Below are surface energy, minimum direct gap and electron affinity for 9 films with (001) faces. The values come from PBEsol calculations run in Quantum ESPRESSO.

| crystal | crystal structure | film | surface energy (J/m²) | minimum direct gap (eV) | electron affinity (eV) |
|---|---|---|---|---|---|
| CdSnO3(001) | C2/m | 14.1 Å | 0.971 | 0.95 | 6.1 |
| NbInO4(001) | P2/c | 5.1 Å | 1.164 | 2.87 | 4.3 |
| CaMoO4(001) | I4_1/a | 8.5 Å | 0.482 | 3.34 | 4.1 |
| Al2O3(001) | C2/m | 16.4 Å | 1.671 | 2.84 | 3.8 |
| Mg2ZnO3(001) | C2/m | 11.3 Å | 1.425 | 2.39 | 3.6 |
| PbSO3(001) | Pnma | 10.2 Å | 0.257 | 3.50 | 2.6 |
| LiBr(001) | rock salt | 10.8 Å | 0.146 | 4.96 | 1.7 |
| AlN(001) | rock salt | 14.2 Å | 1.583 | 3.43 | 1.4 |
| RbCl(001) | rock salt | 16.4 Å | 0.116 | 4.80 | 1.3 |

LiBr(001) has the largest minimum direct gap in the table, 4.96 eV. CdSnO3(001) has the smallest, 0.95 eV. Minimum direct gap and electron affinity tend to move in opposite directions. A larger minimum direct gap usually comes with a smaller electron affinity. NbInO4(001) and Mg2ZnO3(001) go against this. NbInO4(001) has the larger minimum direct gap (2.87 eV against 2.39 eV), yet its electron affinity is larger: 4.3 eV against 3.6 eV. Of the crystals listed, 6 contain oxygen. For them the minimum direct gap averages 2.65 eV. The remaining crystals average 4.40 eV.